**A table of net spin moments per atom for crystals of space group P6/mmm**

We calculated the net spin moments per atom for 6 crystals of space group P6/mmm, using RPBE in SIESTA 5.4.2, and collected the results in the table that follows. Before any of this, the structures had been relaxed with a different method, PBE. The mean atomic mass column is different from the others, since it comes straight from the formula rather than from any calculation.

```
crystal   mean atomic mass (u)  net moment per atom (μB)
YNi5                     63.73                      0.25
LuNi5                    78.07                      0.28
FeGe                     64.24                      0.70
ScMn6Sn6                 83.60                      1.01
LuMn6Sn6                 93.60                      1.03
MgMn6Sn6                 82.01                      1.13
```

There is a tendency here: where the net spin moment per atom is larger, the mean atomic mass is usually higher too. Compare FeGe with LuNi5. The net spin moment per atom is larger for FeGe (0.70 μB against 0.28 μB), but the mean atomic mass of FeGe is lower (64.24 u against 78.07 u). If you split the table, the 3 crystals that contain tin come to a mean net spin moment per atom of 1.06 μB, and the rest to 0.41 μB. MgMn6Sn6 comes out with the largest net spin moment per atom in the table, 1.13 μB, while YNi5 has the smallest, 0.25 μB.